**Shear modulus and volume per atom of crystals of three elements**

For 18 crystals of three elements, the shear modulus and volume per atom were calculated with SevenNet-0 in SevenNet and are given in the table. The mean atomic mass column follows directly from each formula.

| crystal | mean atomic mass (u) | shear modulus (GPa) | volume per atom (Å³) |
|---|---|---|---|
| Sr3LaBi2 (Immm) | 136.6 | 9 | 39.205 |
| Sc2GeTe4 (Cmme) | 96.1 | 21 | 29.692 |
| Ga4Sb3P (P-43m) | 84.4 | 16 | 27.420 |
| Cd4SeS3 (P-43m) | 78.1 | 12 | 27.163 |
| LaSnO (P4/nmm) | 91.2 | 13 | 23.494 |
| CuAu3Sn4 (C2/m) | 141.2 | 10 | 22.661 |
| MnZnS2 (R3m) | 46.1 | 21 | 21.145 |
| Hf3Ta9In10 (C2/m) | 150.6 | 33 | 21.053 |
| Sr2CaO3 (P-3m1) | 43.9 | 54 | 16.455 |
| SrLaCu10 (P6/mmm) | 71.8 | 30 | 15.888 |
| MnAl4Ni (I4/mmm) | 36.9 | 37 | 15.390 |
| HfNbIr6 (Fm-3m) | 178.1 | 60 | 15.330 |
| Sc7GaN8 (Pmm2) | 31.0 | 50 | 14.335 |
| AlNi4As3 (P-3m1) | 60.8 | 18 | 14.284 |
| CoCu2Sn (Cmcm) | 76.2 | 32 | 13.883 |
| Ti3WO8 (C222) | 38.0 | 39 | 12.253 |
| TaNbC2 (Imma) | 74.5 | 133 | 11.342 |
| Si3Ge3N8 (C2) | 29.6 | 114 | 10.620 |

- The highest shear modulus in the table belongs to TaNbC2 (133 GPa), the lowest to Sr3LaBi2 (9 GPa).
- The tendency is clear but not strict: a higher shear modulus usually means a smaller volume per atom.
- Hf3Ta9In10 and AlNi4As3 do not fit. The shear modulus is higher for Hf3Ta9In10 (33 GPa against 18 GPa), while the volume per atom of Hf3Ta9In10 is larger (21.053 Å³ against 14.284 Å³).